Using SIESTA 5.4.2 and PBEsol+D3(BJ), we determined the volume per atom and effective electron mass of 8 crystals of three elements. The table summarizes these results. The column for mean atomic mass followed from the composition alone and did not depend on the calculations.

| crystal | volume per atom (Å³) | electron mass (mₑ) | mean atomic mass (u) |
|---|---|---|---|
| Al3InO6 (R3) | 9.39 | 0.4 | 29.2 |
| LiInO2 (I4_1/amd) | 10.78 | 0.3 | 38.4 |
| ZnSnO3 (R32) | 11.37 | 0.2 | 46.4 |
| Al2InN3 (Cm) | 11.92 | 0.2 | 35.1 |
| LiCuS (half-Heusler) | 13.24 | 0.2 | 34.2 |
| In3BP4 (P-43m) | 21.02 | 0.3 | 59.9 |
| Al2SeS (R3m) | 22.33 | 0.4 | 41.2 |
| Ca4Te3Se (Pm-3m) | 28.66 | 0.3 | 77.8 |

The mean atomic mass tended to rise with the volume per atom. Against this tendency, the volume per atom of LiCuS (13.24 Å³) exceeded that of LiInO2 (10.78 Å³), while the mean atomic mass of LiCuS, at 34.2 u, was lower than that of LiInO2, at 38.4 u.